### Table of formation energy and mean nearest-neighbour distance for crystals that contain oxygen

Listed below are the formation energy and mean nearest-neighbour distance of 9 crystals that contain oxygen. The numbers come from calculations with MACE-MPA-0+D3(BJ) as the method and MACE 0.3.16 as the code. The mean atomic mass is given for reference and is obtained from the formula alone.

| crystal | structure | formation energy (eV/atom) | mean nearest-neighbour distance (Å) | mean atomic mass (u) |
|---|---|---|---|---|
| HgO | Pnma | -0.46 | 2.07 | 108.3 |
| ZrHfPb2O6 | Pmm2 | -2.71 | 2.15 | 78.0 |
| LuGaO3 | Imm2 | -2.92 | 2.00 | 58.5 |
| Ba3Ti2SnO9 | Pmm2 | -3.02 | 2.13 | 51.4 |
| Rb2Ag2SiGeO6 | C2 | -1.68 | 1.96 | 48.6 |
| ZrTiSn2O6 | Pmm2 | -2.54 | 2.02 | 47.3 |
| HfSi2SnO8 | Immm | -2.74 | 1.84 | 40.1 |
| NaLiNb2O6 | R3 | -2.63 | 1.97 | 31.2 |
| CaBeO4 | P2_1/c | -1.73 | 1.70 | 18.8 |

In the mean nearest-neighbour distance column, the top value is found for ZrHfPb2O6 and the bottom value for CaBeO4, 2.15 Å and 1.70 Å respectively. Crystals with a larger mean nearest-neighbour distance tend to have a higher mean atomic mass as well. The mean nearest-neighbour distance of ZrHfPb2O6 is larger than that of HgO, 2.15 Å compared with 2.07 Å, and still its mean atomic mass is lower: 78.0 u for ZrHfPb2O6, 108.3 u for HgO.